## Results for point defects in crystals that contain scandium, outward shift of the neighbours, gap between filled and empty levels, defect formation energy and maximum shift of a host atom

I calculated the outward shift of the neighbours, gap between filled and empty levels, defect formation energy and maximum shift of a host atom of 8 point defects in crystals that contain scandium with PBEsol in VASP 6.6.1. The results are in the table.

\begin{tabular}{lrrrrrr}
\hline
crystal & crystal structure & defect & mean outward shift of neighbours (Å) & gap between filled and empty levels (eV) & defect formation energy (eV) & max. shift of a host atom (Å) \\
\hline
YScInN3 & Imm2 & Sc-on-In antisite, cell of 30 atoms & -0.07 & 1.0 & -4.38 & 0.11 \\
Sc2Te2Se & – & Se-on-Te antisite (6-fold site), sheet, cell of 35 atoms & -0.11 & 0.6 & -0.70 & 0.12 \\
YSc2InN4 & P2/m & Sc-on-Y antisite, cell of 32 atoms & -0.07 & 0.7 & -0.36 & 0.07 \\
Sc3AlN4 & P-43m & Al-on-Sc antisite, cell of 32 atoms & -0.14 & 2.5 & 0.73 & 0.14 \\
Sc3In2N5 & C2/m & N vacancy (next to 3 In and 3 Sc), cell of 29 atoms & 0.04 & 0.0 & 2.33 & 0.14 \\
Sc2AlIn2N5 & R3m & In vacancy (site 2 of 2), cell of 39 atoms & 0.10 & 0.0 & 4.46 & 0.12 \\
ScTaO4 & Pc & O vacancy (site 3 of 4), cell of 23 atoms & -0.01 & 0.2 & 5.76 & 0.09 \\
ScGa3O6 & Cm & Ga vacancy (site 2 of 3), cell of 29 atoms & 0.20 & 0.0 & 8.86 & 0.33 \\
\hline
\end{tabular}

In most cases, the crystal with the larger outward shift of the neighbours has the smaller gap between filled and empty levels. The Sc-on-In antisite in YScInN3 and the Se-on-Te antisite in Sc2Te2Se go against this. The outward shift of the neighbours of the Sc-on-In antisite in YScInN3 is larger (-0.07 Å against -0.11 Å), but its gap between filled and empty levels is larger (1.0 eV against 0.6 eV).

Defect energies are for neutral defects, with atoms exchanged with the pure elements.